Table of calculated volume per atom and formation energy: crystals of space group P2/m

The values in this table come from PBE+D3(BJ) calculations in the unnamed code and cover the volume per atom and formation energy of 11 crystals of space group P2/m.

| crystal | volume per atom (Å³) | formation energy (eV/atom) |
|---|---|---|
| Al4Se3S3 | 19.785 | −0.949 |
| Ga4Se3S3 | 20.450 | −0.540 |
| WSnS4 | 20.504 | −0.534 |
| AlCuCl4 | 20.803 | −1.164 |
| ScCuCl4 | 22.242 | −1.585 |
| YCuCl4 | 24.024 | −1.683 |
| In4Se3S3 | 24.131 | −0.558 |
| CuSbCl4 | 24.699 | −0.698 |
| HfSnSe4 | 25.206 | −0.794 |
| Sc2PBrCl2 | 27.288 | −1.558 |
| ZrTi2SnTe8 | 28.088 | −0.553 |

WSnS4 has the highest formation energy in the table, at −0.534 eV/atom, and YCuCl4 the lowest, at −1.683 eV/atom. In this table, the volume per atom and the formation energy show no clear relation. Replacing one element by the next heavier one in its group gives no steady trend in the formation energy: Al4Se3S3 −0.949 eV/atom, Ga4Se3S3 −0.540 eV/atom, In4Se3S3 −0.558 eV/atom.